### Results for crystals of space group P-6 that contain phosphorus, lattice parameter a, shear modulus and transverse speed of sound

Below are lattice parameter a, shear modulus and transverse speed of sound for 8 crystals of space group P-6 that contain phosphorus. Every value comes from PBEsol calculations done in the unnamed plane-wave code.

| crystal | a (Å) | shear modulus (GPa) | transverse speed of sound (km/s) |
|---|---|---|---|
| Ba3Na3Bi2P | 8.3115 | 19.42 | 1.92 |
| Ba3Na3BiP2 | 8.1189 | 19.99 | 2.09 |
| Ca3Ag3As2P | 7.0365 | 44.09 | 2.77 |
| Ca6Ag6SbAsP4 | 7.0543 | 42.73 | 2.78 |
| TaReMoP3 | 5.6068 | 136.80 | 3.58 |
| TaWMoP3 | 5.6182 | 142.64 | 3.69 |
| TaNbMoP3 | 5.6536 | 133.11 | 3.95 |
| TaVMoP3 | 5.5375 | 135.21 | 4.06 |

Of all entries, TaWMoP3 comes out with the highest shear modulus (142.64 GPa) and Ba3Na3Bi2P with the lowest shear modulus (19.42 GPa). Set side by side, shear modulus and lattice parameter a mostly run against each other, a higher shear modulus going with a smaller lattice parameter a. Not every pair follows the tendency. The shear modulus of TaWMoP3 is higher than that of TaVMoP3 (142.64 GPa versus 135.21 GPa), while its lattice parameter a of 5.6182 Å is larger than the 5.5375 Å of TaVMoP3. Those that contain molybdenum, 4 in number, average a shear modulus of 136.94 GPa. For the other crystals the mean is 31.56 GPa.